### Maximum zone-centre phonon frequency without LO shift and minimum optical phonon frequency for a set of crystals of space group Pm that contain sulfur

This table records the maximum zone-centre phonon frequency without LO shift and minimum optical phonon frequency calculated for 9 crystals of space group Pm that contain sulfur. UPET 0.3.1 was used with PET-OMAD-S throughout.

| crystal | max. phonon at Γ, no LO shift (cm⁻¹) | min. optical phonon at Γ (cm⁻¹) |
|---|---|---|
| Zn2Pb6Se5S3 | 317 | 28 |
| TaVS5 | 421 | −37 |
| TaNbS5 | 415 | −86 |
| Ag6AsPS8 | 498 | 28 |
| Zn2Pb2Te3S | 259 | 27 |
| Hg2Pb6Se5S3 | 293 | 14 |
| Cd2Pb6Se5S3 | 200 | 26 |
| MgZn2CdS4 | 370 | 48 |
| Cu3PS4 | 449 | 54 |

Within this table, no clear connection was found between the minimum optical phonon frequency of a crystal and its maximum zone-centre phonon frequency without LO shift. The minimum optical phonon frequency ranged from −86 cm⁻¹ for TaNbS5 to 54 cm⁻¹ for Cu3PS4. The series Zn2Pb6Se5S3 28 cm⁻¹, Cd2Pb6Se5S3 26 cm⁻¹, Hg2Pb6Se5S3 14 cm⁻¹ differed in one element only, taken from successive rows of one group. Each step down gave a lower minimum optical phonon frequency.

A negative frequency in the following table was the record of an imaginary phonon mode. Such a mode showed that the structure could not remain stable in the form that was computed.